## Computed elastic constant C33, elastic constant C13, mean nearest-neighbour distance and longitudinal speed of sound for crystals of space group P3m1

For 10 crystals of space group P3m1 we calculated the elastic constant C33, elastic constant C13, mean nearest-neighbour distance and longitudinal speed of sound with PBEsol, using VASP 6.6.1. The results are collected in the table below.

| crystal | C33 (GPa) | C13 (GPa) | mean nearest-neighbour distance (Å) | longitudinal speed of sound (km/s) |
|---|---|---|---|---|
| Si3Ge2Sn | 155.8 | 33.0 | 2.43 | 5.7 |
| Zn6Se5S | 129.4 | 38.2 | 2.41 | 4.5 |
| NbWC | 511.7 | 181.1 | 2.13 | 6.4 |
| TiAlAg | 217.1 | 67.3 | 2.81 | 5.1 |
| Hf2WCN2 | 775.9 | 111.4 | 2.22 | 6.1 |
| Mg2ZnCdS4 | 102.7 | 44.6 | 2.41 | 5.2 |
| Zn3CdSe4 | 115.2 | 38.3 | 2.46 | 4.1 |
| CdSn2Te2Se | 68.4 | 43.1 | 3.00 | 3.5 |
| Cd4TeSeS2 | 83.4 | 38.3 | 2.58 | 3.6 |
| Al2BN3 | 583.9 | 95.7 | 1.72 | 10.7 |

The largest mean nearest-neighbour distance in the table is that of CdSn2Te2Se (3.00 Å), and the smallest is that of Al2BN3 (1.72 Å). The mean nearest-neighbour distance broadly decreases as the longitudinal speed of sound increases across the table. The comparison of TiAlAg with Zn3CdSe4 runs counter to this trend. Although TiAlAg has the higher longitudinal speed of sound of the two (5.1 km/s against 4.1 km/s), its mean nearest-neighbour distance is larger (2.81 Å against 2.46 Å).